# A worked example: mean nearest-neighbour distance and effective hole mass in crystals that contain barium

We calculated the mean nearest-neighbour distance and effective hole mass of 6 crystals that contain barium with rev-vdW-DF2, running the calculations in Quantum ESPRESSO 7.5. The table gathers the results. The mean atomic mass is listed for convenience. It is taken from the formula, not from the calculations.

```
crystal    structure  mean nearest-neighbour distance (Å)  hole mass (mₑ)  mean atomic mass (u)
Ba2Bi2Se5      P-3m1                                3.079             0.5                 120.8
BaGeBr4       P4/nmm                                2.884             0.9                  88.3
BaSn3O4           Cm                                2.193             1.2                  69.7
BaGeF4        P4/nmm                                2.248             2.1                  47.7
BaSn2PbF8       C2/m                                2.299             2.7                  61.2
BaPbF4        P4/nmm                                2.397             5.0                  70.1
```

- The largest mean nearest-neighbour distance belongs to Ba2Bi2Se5 (3.079 Å), the smallest to BaSn3O4 (2.193 Å).
- A crystal with a larger mean nearest-neighbour distance will, more often than not, also have a higher mean atomic mass.
- BaGeF4 and BaSn3O4 run against this tendency. BaGeF4 has the larger mean nearest-neighbour distance of the two (2.248 Å and 2.193 Å), while its mean atomic mass is lower (47.7 u and 69.7 u).